Below are calculated effective electron mass and effective hole mass for 12 crystals of space group P4/mmm. The values come from PBE calculations run in GPAW 26.7.0. Structure relaxation was done separately, with PBEsol, before these calculations. The mean atomic mass follows directly from the composition and is not a calculated quantity.

```
crystal     electron mass (mₑ)  mean atomic mass (u)  hole mass (mₑ)
Li5AgSO2                  0.76                    23             1.2
LaYAl2O6                  0.51                    38             0.8
Y3ClO4                    0.53                    46             1.1
NaAgCl2                   0.31                    50             0.7
Ba2ZrTiO6                 0.61                    51             1.3
Ba2ZrSnO6                 0.32                    58             1.2
TiSnPb2O6                 0.29                    68             0.5
CsNaPb2Cl6                0.28                    78             0.2
Cs2CdPbCl6                0.38                    80             0.2
CsNaPb2Br6                0.21                   105             0.1
CsNaPb2I6                 0.17                   133             0.1
CsRbPb2I6                 0.16                   139             0.1
```

The mean effective hole mass is 0.2 mₑ for the 6 crystals that contain lead and 1.1 mₑ for all others. Where the effective electron mass is larger, the effective hole mass is usually larger too. The trend does not hold for LaYAl2O6 compared with Ba2ZrSnO6. With an effective electron mass of 0.51 mₑ against 0.32 mₑ, LaYAl2O6 still has the smaller effective hole mass, 0.8 mₑ against 1.2 mₑ.